# Calculated values: transverse speed of sound and volume per atom of crystals that contain germanium

For 9 crystals that contain germanium, the transverse speed of sound and volume per atom were computed with SevenNet-0 using SevenNet, and the results are given in the table.

```
crystal       structure  transverse speed of sound (km/s)  volume per atom (Å³)
Hf3Co3SiGe2         P-6                               2.1                  15.0
HfWSiGeO8          Imm2                               3.4                  10.6
MgGeAsP      I2_12_12_1                               2.3                  24.0
MgGe2O5            Cmcm                               3.9                  11.0
HfSiGeSnO8           P2                               3.6                  10.5
Hf5GeN8              Pm                               2.3                  15.3
Hf3Co3Si2Ge       P-62m                               2.3                  14.8
CoAg2GeSe4       Pmn2_1                               1.4                  24.7
ScNiGe            P-62m                               2.5                  15.6
```

The highest transverse speed of sound belongs to MgGe2O5 (3.9 km/s), the lowest to CoAg2GeSe4 (1.4 km/s). Across the table, the volume per atom is usually smaller where the transverse speed of sound is higher. Compared with Hf3Co3SiGe2, MgGeAsP has a higher transverse speed of sound (2.3 km/s versus 2.1 km/s) but a larger volume per atom (24.0 Å³ versus 15.0 Å³), contrary to the general pattern.